Calculated maximum atomic spin moment and degree of spin polarisation near the Fermi level of crystals that contain oxygen

For 6 crystals that contain oxygen, the maximum atomic spin moment and degree of spin polarisation near the Fermi level given below were calculated with r2SCAN, using VASP. The structures used here had been relaxed previously with a separate method, PBEsol. The mean atomic mass given in the table derives from the formula alone.

| crystal | structure | max. spin moment of an atom (μB) | mean atomic mass (u) | degree of spin polarisation (%) |
|---|---|---|---|---|
| La2AlFeO6 | R-3 | 2.282 | 45.66 | 56 |
| TiV3O6 | R3 | 1.885 | 29.67 | 4 |
| Fe3NiO | Pm-3m | 2.572 | 48.45 | 80 |
| La2AlRuO6 | R-3 | 0.739 | 50.19 | 100 |
| TiCr3O6 | R3 | 2.815 | 29.98 | 100 |
| VO2 | P4_2/mnm | 1.109 | 27.65 | 100 |

No clear relation between the maximum atomic spin moment and the degree of spin polarisation near the Fermi level is apparent in the table.